## Crystals that contain oxygen: maximum atomic spin moment and degree of spin polarisation near the Fermi level

The following table presents calculated values of the maximum atomic spin moment and degree of spin polarisation near the Fermi level for 19 crystals that contain oxygen. The calculations were performed in Quantum ESPRESSO with PBEsol. The calculations were performed on crystal structures that had first been relaxed with PBE.

```json
[
  {"crystal": "Ba2CrNiO6 (P4/mmm)", "max. spin moment of an atom (μB)": 0.8, "degree of spin polarisation (%)": 19},
  {"crystal": "Sr2VMnO6 (P4/mmm)", "max. spin moment of an atom (μB)": 2.6, "degree of spin polarisation (%)": 23},
  {"crystal": "Sr2ZrRuO6 (C2/m)", "max. spin moment of an atom (μB)": 1.1, "degree of spin polarisation (%)": 98},
  {"crystal": "ZrTiNbO6 (P3m1)", "max. spin moment of an atom (μB)": 0.4, "degree of spin polarisation (%)": 98},
  {"crystal": "CaIrO3 (Cmcm)", "max. spin moment of an atom (μB)": 0.3, "degree of spin polarisation (%)": 12},
  {"crystal": "LaYFe2O6 (P4/mmm)", "max. spin moment of an atom (μB)": 2.4, "degree of spin polarisation (%)": 59},
  {"crystal": "KScRu2O6 (Amm2)", "max. spin moment of an atom (μB)": 0.4, "degree of spin polarisation (%)": 15},
  {"crystal": "Sr2RuPbO6 (I4/m)", "max. spin moment of an atom (μB)": 1.3, "degree of spin polarisation (%)": 11},
  {"crystal": "Ba2FeNiO6 (P4/mmm)", "max. spin moment of an atom (μB)": 2.7, "degree of spin polarisation (%)": 65},
  {"crystal": "Ca2TaFeO6 (P4/mmm)", "max. spin moment of an atom (μB)": 3.0, "degree of spin polarisation (%)": 44},
  {"crystal": "Ba2VNiO6 (P4/mmm)", "max. spin moment of an atom (μB)": 1.0, "degree of spin polarisation (%)": 74},
  {"crystal": "SrRu2PbO6 (I-42m)", "max. spin moment of an atom (μB)": 0.9, "degree of spin polarisation (%)": 28},
  {"crystal": "TaRuPb2O6 (Fm-3m)", "max. spin moment of an atom (μB)": 0.6, "degree of spin polarisation (%)": 74},
  {"crystal": "Sr2HfRuO6 (I4/m)", "max. spin moment of an atom (μB)": 1.1, "degree of spin polarisation (%)": 96},
  {"crystal": "Sr2RuSnO6 (I4/m)", "max. spin moment of an atom (μB)": 1.1, "degree of spin polarisation (%)": 99},
  {"crystal": "Ba2NbFeO6 (Amm2)", "max. spin moment of an atom (μB)": 3.4, "degree of spin polarisation (%)": 55},
  {"crystal": "Sr2TaVO6 (P4/mmm)", "max. spin moment of an atom (μB)": 1.3, "degree of spin polarisation (%)": 70},
  {"crystal": "Ba2ZrFeO6 (Fm-3m)", "max. spin moment of an atom (μB)": 1.6, "degree of spin polarisation (%)": 96},
  {"crystal": "VO2 (rutile)", "max. spin moment of an atom (μB)": 0.8, "degree of spin polarisation (%)": 91}
]
```

Within this table, the degree of spin polarisation near the Fermi level and the maximum atomic spin moment show no clear relation to each other. A mean degree of spin polarisation near the Fermi level of 97 % is found for the 3 crystals that contain zirconium, compared with 52 % for the rest of the table. Of the crystals in the table, Sr2RuSnO6 has the highest degree of spin polarisation near the Fermi level (99 %) and Sr2RuPbO6 the lowest (11 %).